The table below gives the calculated lattice parameter a, effective electron mass and formation energy of 9 crystals of space group P-31m that contain oxygen, obtained with PBEsol in VASP.

| crystal | a (Å) | electron mass (mₑ) | formation energy (eV/atom) |
|---|---|---|---|
| ThSn2O6 | 5.3693 | 0.45 | −2.4405 |
| Li3AlGa2O6 | 4.9415 | 0.45 | −2.2507 |
| Al5InAg6O12 | 5.1036 | 0.46 | −1.8765 |
| AlGaCu2O4 | 5.0453 | 0.57 | −1.7756 |
| CaPbSb4O12 | 5.3023 | 0.39 | −1.7609 |
| LiScPb2O6 | 5.4130 | 0.31 | −1.6812 |
| AlInAg2O4 | 5.3334 | 0.38 | −1.5472 |
| CrIn2O6 | 5.2079 | 1.27 | −1.4033 |
| Tl2MoO6 | 5.4332 | 0.39 | −1.1827 |

On the whole, the lattice parameter a is smaller where the effective electron mass is larger. The tendency does not hold for CrIn2O6 against Li3AlGa2O6: the effective electron mass is larger for CrIn2O6 (1.27 mₑ against 0.45 mₑ), whereas its lattice parameter a is larger (5.2079 Å against 4.9415 Å). Of the crystals listed, 4 contain aluminium. Their mean lattice parameter a is 5.1059 Å, compared with 5.3451 Å for the rest. At the top end, Tl2MoO6 reaches a lattice parameter a of 5.4332 Å, and at the bottom end Li3AlGa2O6 has 4.9415 Å.